Calculated density of states near the Fermi level and distance to the site's neighbours: point defects in crystals that contain tantalum

Calculations with PBEsol in VASP gave density of states near the Fermi level and distance to the site's neighbours for 9 point defects in crystals that contain tantalum. The table collects the results.

\begin{tabular}{lrrrr}
\hline
crystal & crystal structure & defect & DOS within 0.4 eV of the Fermi level (states/eV per atom) & mean distance to neighbours (Å) \\
\hline
Ta & bcc & Mo-doped, cell of 32 atoms & 1.22 & 2.7877 \\
Ta2Si3C5 & I-4m2 & 10\% N & 0.45 & 1.9690 \\
TaNb3C4 & Pm-3m & V-doped, cell of 32 atoms & 0.37 & 2.1860 \\
TaWN2 & Pmm2 & 12.5\% Sb & 0.34 & 2.3643 \\
TiTa2AlC2 & P3m1 & 25\% Nb & 0.33 & 2.1399 \\
TaNbSi4 & P2 & 4.17\% Al & 0.31 & 2.8496 \\
ZrTa2C3 & P-3m1 & W-doped, cell of 24 atoms & 0.31 & 2.2118 \\
Ta5NbC6 & P2/m & 8.33\% P & 0.30 & 2.4226 \\
Ta2NbN3 & P-6 & Hf-doped, cell of 36 atoms & 0.10 & 2.0780 \\
\hline
\end{tabular}

The density of states near the Fermi level does not follow the distance to the site's neighbours in any clear way here. Of the crystals in the table, Mo-doped Ta has the highest density of states near the Fermi level, at 1.22 states/eV per atom. The lowest density of states near the Fermi level belongs to Hf-doped Ta2NbN3, at 0.10 states/eV per atom.